# Volume per atom and Poisson's ratio computed for crystals that contain carbon

Below are volume per atom and Poisson's ratio of 7 crystals that contain carbon. All values were calculated with r2SCAN+rVV10 using the unnamed code.

```
crystal     structure  volume per atom (Å³)  Poisson's ratio
Si3Ge2SnC6      P-62m                  15.6            0.268
Ti2CN          P4/mmm                   9.7            0.201
CS2              Pa-3                  26.0            0.295
Se2C             Pa-3                  29.4            0.298
Ti4CN3          Pm-3m                   9.6            0.199
Ti4C3N          Pm-3m                   9.9            0.195
TiC         rock salt                  10.1            0.205
```

Crystals with a larger volume per atom mostly have a higher Poisson's ratio as well. The trend breaks for Ti4C3N and Ti2CN. Although the volume per atom of Ti4C3N is larger, at 9.9 Å³ against 9.7 Å³, its Poisson's ratio of 0.195 is lower than the 0.201 of Ti2CN. Of all entries, Se2C reaches the highest Poisson's ratio (0.298), while Ti4C3N has the lowest (0.195). Averaged over the 4 crystals that contain titanium, the Poisson's ratio is 0.200. The remaining entries average 0.287.